## Band gap, effective hole mass and effective electron mass across crystals of space group Cm that contain phosphorus, as calculated

The table below lists the band gap, effective hole mass and effective electron mass of 8 crystals of space group Cm that contain phosphorus, all calculated with PBE in VASP.

| crystal | band gap (eV) | hole mass (mₑ) | electron mass (mₑ) |
|---|---|---|---|
| Al2Ga2InAsP4 | 1.5 | 0.2 | 0.115 |
| Al6Ga2As7P | 1.4 | 0.2 | 0.102 |
| Al5In2As6P | 1.0 | 0.2 | 0.080 |
| Al8In2SbAs4P5 | 0.8 | 0.4 | 0.354 |
| Al3Ga2SbAs2P2 | 0.8 | 0.3 | 0.107 |
| Cs4Sb3P3 | 0.5 | 0.6 | 0.693 |
| Al2Ga3SbAs3P | 0.5 | 0.1 | 0.053 |
| Ga3In2As2P3 | 0.5 | 0.1 | 0.036 |

As a rule, though not without exceptions, the effective hole mass is larger where the effective electron mass is larger. Al2Ga2InAsP4 and Al3Ga2SbAs2P2 do not fit the pattern. The effective electron mass of Al2Ga2InAsP4, 0.115 mₑ, is larger than that of Al3Ga2SbAs2P2, 0.107 mₑ, but its effective hole mass is smaller: 0.2 mₑ versus 0.3 mₑ. The 5 crystals that contain gallium have a mean effective electron mass of 0.083 mₑ, against 0.376 mₑ for the rest.